Calculated density of states near the Fermi level, change in volume per atom and distance to the site's neighbours of point defects in crystals that contain platinum

This table contains density of states near the Fermi level, change in volume per atom and distance to the site's neighbours of 10 point defects in crystals that contain platinum. The values come from PBE calculations run in CP2K.

```
crystal      crystal structure                                             defect  DOS within 0.4 eV of the Fermi level (states/eV per atom)  change in volume (%)  mean distance to neighbours (Å)
Al6Cu2Pt                 P-3m1                                           4.17% Si                                                       0.31                  -0.5                            2.484
PtAs                 NiAs type                                           12.5% Ge                                                       0.50                  -0.3                            2.619
Pt2Ir2Si3Ge                 Pm                                           8.33% As                                                       0.19                   0.8                            2.654
Al3Pt2                   P-3m1                         Ni-doped, cell of 30 atoms                                                       0.20                  -1.1                            2.656
PdPtSi2                 Pmc2_1  6.25% As, +2.4% biaxial strain in the (010) plane                                                       0.30                   0.7                            2.704
NiPt3SiGe3                  Pm                                           8.33% Pd                                                       0.33                   0.0                            2.745
AlPt                     P2_13                         Pb-doped, cell of 32 atoms                                                       0.15                   2.7                            2.791
Ni5Pt3Si4                 P3m1                                           8.33% Bi                                                       0.41                   5.1                            2.838
PtSn                 NiAs type                                             25% Ag                                                       0.45                   3.5                            2.904
NaLiPt4                  F-43m                         Pb-doped, cell of 24 atoms                                                       0.39                   1.2                            3.209
```

Of all entries, Pb-doped NaLiPt4 shows the largest distance to the site's neighbours (3.209 Å) and Al6Cu2Pt with 4.17% Si the smallest (2.484 Å). A larger distance to the site's neighbours mostly goes with a larger change in volume per atom in this table. Ni-doped Al3Pt2 and PtAs with 12.5% Ge do not follow this tendency. Ni-doped Al3Pt2 has the larger distance to the site's neighbours (2.656 Å against 2.619 Å), but its change in volume per atom is smaller (-1.1 % against -0.3 %).